## Crystals that contain magnesium: effective hole masses

This table gives effective hole masses for 12 crystals that contain magnesium. They were computed in CP2K at the LDA level. Structures used here come from an earlier relaxation with r2SCAN. The mean atomic mass is not a calculated result but follows from the formula.

```
crystal             hole mass (mₑ)  mean atomic mass (u)
MgZn3CdSe5 (Imm2)            0.247                    73
Mg3Zn3TeSe3S2 (Pm)           0.379                    58
Mg3CdTeS3 (P3m1)             0.418                    51
MgZn4CdO6 (Cm)               0.467                    41
MgZnCdO3 (Cm)                0.581                    42
MgAl2SnO6 (R32)              0.692                    29
MgCdO2 (P4/nmm)              0.694                    42
Mg5SeS4 (Imm2)               0.839                    33
MgZnO2 (P-3m1)               1.208                    30
MgB2H8 (P4_2nm)              1.857                     5
MgCr2O4 (I4_1/amd)           2.261                    27
Mg2Sb2O7 (C2/m)              3.053                    37
```

Of all entries, Mg2Sb2O7 has the largest effective hole mass (3.053 mₑ) and MgZn3CdSe5 the smallest (0.247 mₑ). A larger effective hole mass is, as a rule, accompanied by a lower mean atomic mass.

The tendency does not hold for Mg2Sb2O7 and MgAl2SnO6. Although the effective hole mass of Mg2Sb2O7, 3.053 mₑ, is larger than that of MgAl2SnO6, 0.692 mₑ, its mean atomic mass of 37 u is higher than the 29 u of MgAl2SnO6. Splitting the table gives a mean effective hole mass of 0.481 mₑ for the 5 crystals that contain cadmium and 1.470 mₑ for all others.